Density of states near the Fermi level and work function across a set of films that contain aluminium

This table collects calculated values for 10 films that contain aluminium. The properties shown are density of states near the Fermi level and work function, and every value comes from RPBE calculations in VASP 6.6.1. These calculations did not relax the structures themselves. The structures had already been relaxed with PBEsol.

| crystal | crystal structure | film | DOS within 0.2 eV of the Fermi level (states/eV per atom) | work function (eV) |
|---|---|---|---|---|
| AlPt3(111) | Cu3Au type | 4.5 Å | 0.94 | 5.06 |
| Al2CoIr(110) | Heusler | 8.3 Å | 0.61 | 4.81 |
| Al2CoNi(110) | P4/mmm | 8.0 Å | 0.63 | 4.69 |
| Al2CoRu(110) | P4/mmm | 10.3 Å | 0.78 | 4.66 |
| TiAl3(100) | I4/mmm | 5.7 Å | 0.83 | 4.28 |
| AlAg(10-10) | R-3m | 6.7 Å | 0.31 | 4.14 |
| Al2Cu2Sn(010) | – | 9 Å, Sn at the surface | 0.36 | 4.04 |
| AlCoAg(100) | I4mm | 5.8 Å | 1.10 | 4.03 |
| ScVAl2(110) | Pmmm | 6.9 Å | 1.27 | 3.76 |
| ScAl(110) | CsCl type | 16.6 Å | 0.55 | 3.62 |

If we compare the work function with the density of states near the Fermi level, no clear pattern appears. Knowing one of them here does not tell us much about the other. It is instructive to compare Al2Cu2Sn(010) with AlCoAg(100). Their work function is almost the same (4.04 eV and 4.03 eV), yet the density of states near the Fermi level is 0.36 states/eV per atom for Al2Cu2Sn(010) and 1.10 states/eV per atom for AlCoAg(100). Of all the crystals in the table, AlPt3(111) has the largest work function, at 5.06 eV, and ScAl(110) has the smallest work function, at 3.62 eV.